This table gives density of states near the Fermi level, formation energy and Fermi velocity for 11 crystals of three elements, all values calculated with PBEsol in VASP 6.6.1.

| crystal | structure | DOS within 0.2 eV of the Fermi level (states/eV per atom) | formation energy (eV/atom) | mean Fermi velocity (×10⁵ m/s) |
|---|---|---|---|---|
| InBBi2 | R3m | 0.5 | 0.5525 | 6.83 |
| Cu2IN | C2 | 0.7 | 0.2847 | 3.37 |
| TaZn2Ru | Heusler | 0.4 | 0.0816 | 5.15 |
| Ni2TeO | P3m1 | 0.9 | -0.2659 | 3.17 |
| ZrRuN2 | P-6m2 | 0.7 | -0.3537 | 2.78 |
| TiAgPd2 | Heusler | 1.0 | -0.3627 | 3.44 |
| AuPd2Sn | P4/mmm | 0.6 | -0.3900 | 4.45 |
| Sc2ZnSn | P4/mmm | 0.6 | -0.5024 | 3.14 |
| AlInPt | half-Heusler | 0.4 | -0.6019 | 10.88 |
| ZrTiS2 | P4mm | 0.8 | -1.4853 | 4.20 |
| LaHfN2 | R-3m | 0.3 | -1.7814 | 7.21 |

The formation energy of these crystals shows no clear dependence on their Fermi velocity. LaHfN2 has the lowest formation energy (-1.7814 eV/atom), and InBBi2 the highest (0.5525 eV/atom).